The table below lists the defect formation energy, outward shift of the neighbours and density of states near the Fermi level of 17 point defects in crystals that contain scandium, calculated with PBEsol in the unnamed code.

```json
[
  {"crystal": "Sc3GeN2", "crystal structure": "P6_3/mmc", "defect": "Sc vacancy (3-fold site), cell of 35 atoms", "defect formation energy (eV)": 4.4, "mean outward shift of neighbours (Å)": 0.20, "DOS within 0.4 eV of the Fermi level (states/eV per atom)": 0.22},
  {"crystal": "ScC", "crystal structure": "rock salt", "defect": "Sc vacancy, cell of 53 atoms", "defect formation energy (eV)": 7.9, "mean outward shift of neighbours (Å)": 0.14, "DOS within 0.4 eV of the Fermi level (states/eV per atom)": 0.70},
  {"crystal": "Sc5N4", "crystal structure": "R-3m", "defect": "Sc vacancy (site 3 of 3), cell of 35 atoms", "defect formation energy (eV)": 2.4, "mean outward shift of neighbours (Å)": 0.13, "DOS within 0.4 eV of the Fermi level (states/eV per atom)": 0.24},
  {"crystal": "Sc8N5", "crystal structure": "R-3m", "defect": "Sc vacancy (site 1 of 4), cell of 51 atoms", "defect formation energy (eV)": 3.8, "mean outward shift of neighbours (Å)": 0.13, "DOS within 0.4 eV of the Fermi level (states/eV per atom)": 0.49},
  {"crystal": "YSc4N5", "crystal structure": "I4/mmm", "defect": "N vacancy (next to 5 Sc and 1 Y), cell of 49 atoms", "defect formation energy (eV)": 3.2, "mean outward shift of neighbours (Å)": 0.10, "DOS within 0.4 eV of the Fermi level (states/eV per atom)": 0.13},
  {"crystal": "LiSc2Co", "crystal structure": "Heusler", "defect": "Sc-on-Li antisite, cell of 32 atoms", "defect formation energy (eV)": 0.8, "mean outward shift of neighbours (Å)": 0.09, "DOS within 0.4 eV of the Fermi level (states/eV per atom)": 0.70},
  {"crystal": "Sc3TiN4", "crystal structure": "Pm-3m", "defect": "N vacancy (next to 6 Sc), cell of 31 atoms", "defect formation energy (eV)": 4.0, "mean outward shift of neighbours (Å)": 0.06, "DOS within 0.4 eV of the Fermi level (states/eV per atom)": 0.22},
  {"crystal": "Sc3AlCu2", "crystal structure": "P4/mmm", "defect": "Al-on-Cu antisite, cell of 24 atoms", "defect formation energy (eV)": -0.2, "mean outward shift of neighbours (Å)": 0.06, "DOS within 0.4 eV of the Fermi level (states/eV per atom)": 0.74},
  {"crystal": "Y3Sc2InP6", "crystal structure": "P3m1", "defect": "Y vacancy (site 3 of 3), cell of 47 atoms", "defect formation energy (eV)": 6.2, "mean outward shift of neighbours (Å)": 0.04, "DOS within 0.4 eV of the Fermi level (states/eV per atom)": 0.30},
  {"crystal": "ScPd6Sb", "crystal structure": "P4/mmm", "defect": "Sc vacancy, cell of 31 atoms", "defect formation energy (eV)": 4.6, "mean outward shift of neighbours (Å)": -0.02, "DOS within 0.4 eV of the Fermi level (states/eV per atom)": 0.57},
  {"crystal": "Sc5As4Se", "crystal structure": "I4/m", "defect": "Sc vacancy (next to 4 As and 2 Se), cell of 29 atoms", "defect formation energy (eV)": 3.9, "mean outward shift of neighbours (Å)": -0.02, "DOS within 0.4 eV of the Fermi level (states/eV per atom)": 0.20},
  {"crystal": "Sc3S2", "crystal structure": "R-3m", "defect": "S vacancy, cell of 34 atoms", "defect formation energy (eV)": 0.2, "mean outward shift of neighbours (Å)": -0.03, "DOS within 0.4 eV of the Fermi level (states/eV per atom)": 0.83},
  {"crystal": "Sc2MnPt9", "crystal structure": "P4/mmm", "defect": "Pt vacancy (site 4 of 4), cell of 23 atoms", "defect formation energy (eV)": 1.9, "mean outward shift of neighbours (Å)": -0.03, "DOS within 0.4 eV of the Fermi level (states/eV per atom)": 0.68},
  {"crystal": "LaScPd6", "crystal structure": "P4/mmm", "defect": "Sc vacancy, cell of 31 atoms", "defect formation energy (eV)": 5.4, "mean outward shift of neighbours (Å)": -0.03, "DOS within 0.4 eV of the Fermi level (states/eV per atom)": 0.71},
  {"crystal": "Sc2Al3Pd3", "crystal structure": "P-4m2", "defect": "Al-on-Sc antisite (next to 4 Al and 8 Pd), cell of 32 atoms", "defect formation energy (eV)": 0.3, "mean outward shift of neighbours (Å)": -0.06, "DOS within 0.4 eV of the Fermi level (states/eV per atom)": 0.65},
  {"crystal": "ScAl3", "crystal structure": "Cu3Au type", "defect": "Sc vacancy, cell of 31 atoms", "defect formation energy (eV)": 2.6, "mean outward shift of neighbours (Å)": -0.06, "DOS within 0.4 eV of the Fermi level (states/eV per atom)": 0.35},
  {"crystal": "ThSc3As4", "crystal structure": "Pm-3m", "defect": "Th vacancy, cell of 31 atoms", "defect formation energy (eV)": 4.1, "mean outward shift of neighbours (Å)": -0.12, "DOS within 0.4 eV of the Fermi level (states/eV per atom)": 0.26}
]
```

- We see no consistent pattern linking outward shift of the neighbours to density of states near the Fermi level among these crystals.
- The Th vacancy in ThSc3As4 and the Sc vacancy in Sc3GeN2 mark the lower and upper limits of the outward shift of the neighbours, with -0.12 Å and 0.20 Å respectively.
- Among the crystals that contain nitrogen, 5 in number, the mean outward shift of the neighbours is 0.12 Å, against 0.00 Å among the others.